The following table reports calculated values of the outward shift of the neighbours, maximum gap near the Fermi level and maximum shift of a host atom for 10 scandium vacancies, obtained at the r2SCAN level in the unnamed plane-wave code.

| crystal | crystal structure | defect | mean outward shift of neighbours (Å) | max. gap near the Fermi level (eV) | max. shift of a host atom (Å) |
|---|---|---|---|---|---|
| ScPdSb | half-Heusler | Sc vacancy, cell of 23 atoms | 0.049 | 0.4 | 0.049 |
| Sc2Se3 | R-3 | Sc vacancy (site 2 of 3), cell of 39 atoms | 0.065 | 1.3 | 0.073 |
| Sc2Au2GeSn | P-4m2 | Sc vacancy (site 1 of 2), cell of 23 atoms | -0.001 | 0.4 | 0.106 |
| Sc3InN4 | R-3m | Sc vacancy (site 1 of 2), cell of 31 atoms | 0.137 | 1.5 | 0.138 |
| ScZrAgSe4 | Imma | Sc vacancy, cell of 27 atoms | 0.045 | 0.6 | 0.158 |
| Sc3AlGaN5 | Cm | Sc vacancy (site 2 of 3), cell of 29 atoms | 0.124 | 1.8 | 0.165 |
| ScAlCu2O4 | P-3m1 | Sc vacancy, cell of 31 atoms | 0.131 | 1.8 | 0.172 |
| Sc4AlInN6 | C2/m | Sc vacancy (site 2 of 2), cell of 47 atoms | 0.154 | 1.7 | 0.199 |
| ScAl3C3 | P6_3/mmc | Sc vacancy, cell of 55 atoms | 0.101 | 0.5 | 0.305 |
| Sc2GaInO6 | R3 | Sc vacancy (site 2 of 2), cell of 39 atoms | 0.194 | 2.8 | 0.369 |

The data suggest that the outward shift of the neighbours is generally larger in crystals whose maximum gap near the Fermi level is larger. One departure from the trend concerns the Sc vacancy in Sc3AlGaN5 and the Sc vacancy in Sc3InN4. Although the maximum gap near the Fermi level of the Sc vacancy in Sc3AlGaN5 is larger, at 1.8 eV compared with 1.5 eV, its outward shift of the neighbours is smaller, 0.124 Å against 0.137 Å. For the 3 crystals that contain indium, the mean outward shift of the neighbours comes to 0.162 Å, and for the remaining crystals to 0.073 Å.